### Computed defect formation energy, maximum shift of a host atom and outward shift of the neighbours for point defects in crystals that contain niobium

Here we have 14 point defects in crystals that contain niobium. For each one, the defect formation energy, maximum shift of a host atom and outward shift of the neighbours were calculated with MACE-MPA-0 in MACE.

| crystal | crystal structure | defect | defect formation energy (eV) | max. shift of a host atom (Å) | mean outward shift of neighbours (Å) |
|---|---|---|---|---|---|
| Ti3NbO8 | Pmm2 | Ti vacancy (site 1 of 3), cell of 23 atoms | 9.45 | 1.2 | 0.333 |
| TaNb3O8 | Cmmm | O vacancy (site 1 of 3), cell of 23 atoms | 5.33 | 0.4 | -0.357 |
| ScNbGe2O8 | I-4 | Ge vacancy (site 1 of 2), cell of 23 atoms | 10.18 | 0.3 | 0.185 |
| TiNb2Al9 | C2/m | Nb vacancy, cell of 35 atoms | 2.52 | 0.2 | -0.035 |
| NbNiGe2 | P4/nmm | Ge vacancy (4-fold site), cell of 31 atoms | 2.69 | 0.2 | -0.143 |
| Cs3NbO8 | I-42m | Cs vacancy (8-fold site), cell of 47 atoms | 2.78 | 0.1 | 0.062 |
| Ta2Nb2C3 | R3m | C vacancy (site 3 of 3), cell of 27 atoms | 0.47 | 0.1 | 0.034 |
| TaNbRu6 | P4/mmm | Ta vacancy, cell of 31 atoms | 4.26 | 0.1 | -0.071 |
| ZrNb2 | cubic Laves | Zr-on-Nb antisite, cell of 24 atoms | 0.45 | 0.1 | 0.059 |
| TaNbCN | R3m | N vacancy, cell of 27 atoms | 1.50 | 0.1 | 0.008 |
| TaNbP2 | Cm | P vacancy (site 2 of 6), cell of 35 atoms | 3.26 | 0.0 | 0.024 |
| BaSrNb2O6 | P4/mmm | O vacancy (site 3 of 3), cell of 29 atoms | 5.72 | 0.0 | -0.026 |
| TiNbAl2Ru4 | R-3m | Nb-on-Ti antisite, cell of 32 atoms | 0.61 | 0.0 | 0.005 |
| NbWCN | Pmm2 | C-on-N antisite, cell of 32 atoms | 1.06 | 0.0 | -0.001 |

In the table, the Ti vacancy in Ti3NbO8 has the largest outward shift of the neighbours. That value is 0.333 Å. At the other end sits the O vacancy in TaNb3O8, with -0.357 Å. Now compare the outward shift of the neighbours with the maximum shift of a host atom. In this table there is no clear relation between them.

These are neutral defects. Their energies count atoms as exchanged with the pure elements.